The table below lists the product of resistivity and mean free path and Drude plasma energy of 6 elemental crystals, all calculated with revPBE in FLEUR MaX-R8.1. These calculations start from crystal structures that had been relaxed with another method, namely PBEsol.

| crystal | structure | resistivity × mean free path (×10⁻¹⁶ Ω m²) | Drude plasma energy (eV) |
|---|---|---|---|
| Ni | fcc | 4.02 | 7.26 |
| Ti | hcp | 11.45 | 3.94 |
| Cu | fcc | 6.54 | 9.08 |
| Al | fcc | 5.05 | 12.37 |
| Ag | fcc | 8.36 | 9.24 |
| Pd | fcc | 4.14 | 7.43 |

The largest product of resistivity and mean free path in this table is that of Ti, 11.45 ×10⁻¹⁶ Ω m², while the smallest is that of Ni, 4.02 ×10⁻¹⁶ Ω m². Sorting the table by Drude plasma energy does not put the product of resistivity and mean free path into any recognisable order.